Below you will find 8 crystals of space group R3m. Their volume per atom and Fermi velocity were calculated with PBE+D3(BJ), and VASP was the program used. Only the mean atomic mass is not calculated here. It is simply derived from the formula of each crystal.

```json
[
  {"crystal": "MgCuPCl", "volume per atom (Å³)": 18.8, "mean atomic mass (u)": 39, "mean Fermi velocity (×10⁵ m/s)": 6.21},
  {"crystal": "MgCuPBr", "volume per atom (Å³)": 19.9, "mean atomic mass (u)": 50, "mean Fermi velocity (×10⁵ m/s)": 5.70},
  {"crystal": "NaGaTeSe", "volume per atom (Å³)": 27.2, "mean atomic mass (u)": 75, "mean Fermi velocity (×10⁵ m/s)": 3.60},
  {"crystal": "VSiBC", "volume per atom (Å³)": 9.0, "mean atomic mass (u)": 25, "mean Fermi velocity (×10⁵ m/s)": 3.46},
  {"crystal": "Hg2SbBr", "volume per atom (Å³)": 35.6, "mean atomic mass (u)": 151, "mean Fermi velocity (×10⁵ m/s)": 3.45},
  {"crystal": "NbPCl", "volume per atom (Å³)": 20.4, "mean atomic mass (u)": 53, "mean Fermi velocity (×10⁵ m/s)": 2.71},
  {"crystal": "VGeBC", "volume per atom (Å³)": 11.5, "mean atomic mass (u)": 37, "mean Fermi velocity (×10⁵ m/s)": 2.46},
  {"crystal": "VSnBC", "volume per atom (Å³)": 12.4, "mean atomic mass (u)": 48, "mean Fermi velocity (×10⁵ m/s)": 2.24}
]
```

A quick scan shows that the Fermi velocity ranges from 2.24 ×10⁵ m/s for VSnBC up to 6.21 ×10⁵ m/s for MgCuPCl. A first guess might be that Fermi velocity and volume per atom go together, but in this table they show no clear relation. Compare VSiBC and Hg2SbBr: their Fermi velocity is nearly the same (3.46 ×10⁵ m/s and 3.45 ×10⁵ m/s), but their volume per atom differs clearly (9.0 Å³ and 35.6 Å³).